Listed are 7 crystals of space group C2/m with their densities of states near the Fermi level, as calculated with PBE in FLEUR. Structures had previously been relaxed with PBEsol. The mean atomic mass follows directly from the composition and is not a result of the calculations.

| crystal | DOS within 0.2 eV of the Fermi level (states/eV per atom) | mean atomic mass (u) |
|---|---|---|
| Al2Cu3 | 0.22 | 48.92 |
| FeNiMo4B4 | 0.46 | 54.16 |
| Al6FeMo | 0.51 | 39.21 |
| Ga6FeMo | 0.52 | 71.27 |
| In6FeMo | 0.57 | 105.09 |
| ReMo4 | 0.82 | 114.00 |
| Rh5Ru | 1.12 | 102.60 |

Al2Cu3 has the lowest density of states near the Fermi level (0.22 states/eV per atom), and Rh5Ru the highest (1.12 states/eV per atom). The mean atomic mass broadly follows the density of states near the Fermi level: crystals whose density of states near the Fermi level is higher mostly have a higher mean atomic mass.

The tendency does not hold for Al6FeMo and Al2Cu3: the density of states near the Fermi level of Al6FeMo is higher (0.51 states/eV per atom against 0.22 states/eV per atom), while its mean atomic mass is lower (39.21 u against 48.92 u). The series Al6FeMo 0.51 states/eV per atom, Ga6FeMo 0.52 states/eV per atom, In6FeMo 0.57 states/eV per atom, differing by one element down a group, shows a density of states near the Fermi level rising at every step.